## Calculated values of lattice parameter a and formation energy for crystals of space group Cm that contain nitrogen

Listed below are 10 crystals of space group Cm that contain nitrogen. For each, the lattice parameter a and formation energy were obtained by calculation with LDA in the unnamed plane-wave code.

```
crystal       a (Å)  formation energy (eV/atom)
GaAlN2        16.20                       -1.23
B4PN3         10.14                       -0.79
Al6As3P2N     14.01                       -0.56
Al5GaAs3P2N   14.02                       -0.49
B2PN          10.56                       -0.47
Al4Ga2As3P2N  14.04                       -0.46
AlGa5As3P2N   14.04                       -0.36
B4P3N         11.30                       -0.36
Al3In5P4N4    12.69                       -0.30
Ga6As3P2N     14.04                       -0.28
```

No systematic dependence of the formation energy on the lattice parameter a can be discerned among the crystals listed.